# Gap between filled and empty levels and defect formation energy, computed for point defects in crystals that contain oxygen

The table lists gap between filled and empty levels and defect formation energy for 13 point defects in crystals that contain oxygen. All values were calculated at the PBE level with Quantum ESPRESSO.

| crystal | crystal structure | defect | gap between filled and empty levels (eV) | defect formation energy (eV) |
|---|---|---|---|---|
| ZrHfO4 | P-4m2 | Hf-on-Zr antisite, cell of 24 atoms | 4.37 | -0.29 |
| AlGa3O6 | Cm | Al-on-Ga antisite (site 3 of 3), cell of 30 atoms | 2.64 | -2.87 |
| MgO | P6_3/mmc | O vacancy, cell of 31 atoms | 1.79 | 0.95 |
| Al2GaInO6 | Cm | O vacancy (site 2 of 6), cell of 29 atoms | 1.36 | 5.81 |
| NaLiNb2O6 | R3 | H interstitial, cell of 41 atoms | 0.49 | 1.28 |
| WO3 | P4/nmm | H interstitial, cell of 33 atoms | 0.34 | 2.46 |
| YAuO2 | P6_3/mmc | Y-on-Au antisite, −1.5% biaxial strain in the (0001) plane, cell of 32 atoms | 0.02 | -2.46 |
| MgZnO2 | R3m | Zn vacancy (site 1 of 2), cell of 31 atoms | 0.02 | 5.47 |
| SrO | rock salt | H interstitial, cell of 33 atoms | 0.02 | 2.29 |
| Ba2MgWO6 | Fm-3m | Ba vacancy, cell of 29 atoms | 0.00 | 8.56 |
| TaNbO5 | P2_1/m | Ta vacancy, cell of 27 atoms | 0.00 | 17.16 |
| Na2CaOF2 | P4/mmm | Na vacancy, cell of 23 atoms | 0.00 | 2.95 |
| HfTi3O8 | P2 | Ti vacancy (site 2 of 3), cell of 23 atoms | 0.00 | 15.00 |

Gap between filled and empty levels and defect formation energy tend to move in opposite directions across the table. The O vacancy in Al2GaInO6 departs from the tendency relative to the Y-on-Au antisite in YAuO2: gap between filled and empty levels 1.36 eV against 0.02 eV, defect formation energy 5.81 eV against -2.46 eV. Its defect formation energy is thus higher although its gap between filled and empty levels is larger. Each defect is neutral, and its energy is computed for atoms exchanged with the pure elements.